For 9 crystals that contain nitrogen, the band gaps listed in the table are results of calculations carried out with VASP 6.6.1 at the PBE0 level. All crystals were first relaxed at the PBE level, and these structures were then used throughout. The mean atomic mass requires no calculation, since it is fixed by the formula of each crystal.

| crystal | structure | band gap (eV) | mean atomic mass (u) |
|---|---|---|---|
| Y2Al3BN6 | P3m1 | 3.607 | 29.47 |
| Al2Ga3N5 | I-4m2 | 4.282 | 33.32 |
| Y3Sc2Al6InN12 | P31m | 3.844 | 33.39 |
| YAlN2 | P3m1 | 3.675 | 35.98 |
| Ge3N4 | P6_3/m | 3.981 | 39.13 |
| Y3Sc4InN8 | Pm | 2.238 | 42.09 |
| InAlN2 | R3m | 2.170 | 42.45 |
| Si2PbN4 | I-42d | 2.773 | 45.63 |
| YGaN2 | P-4m2 | 2.258 | 46.66 |

Of the crystals in the table, Al2Ga3N5 has the largest band gap, at 4.282 eV, while InAlN2 has the smallest, at 2.170 eV. On the whole, the band gap and the mean atomic mass move in opposite directions: where the band gap is larger, the mean atomic mass is usually lower.

One pair that goes against it is Ge3N4 and Y2Al3BN6. Although Ge3N4 has the larger band gap, 3.981 eV compared with 3.607 eV, its mean atomic mass of 39.13 u is higher than the 29.47 u of Y2Al3BN6. A further exception is found in Si2PbN4 and Y3Sc4InN8: Si2PbN4 has the larger band gap (2.773 eV against 2.238 eV), yet its mean atomic mass of 45.63 u is higher than the 42.09 u of Y3Sc4InN8.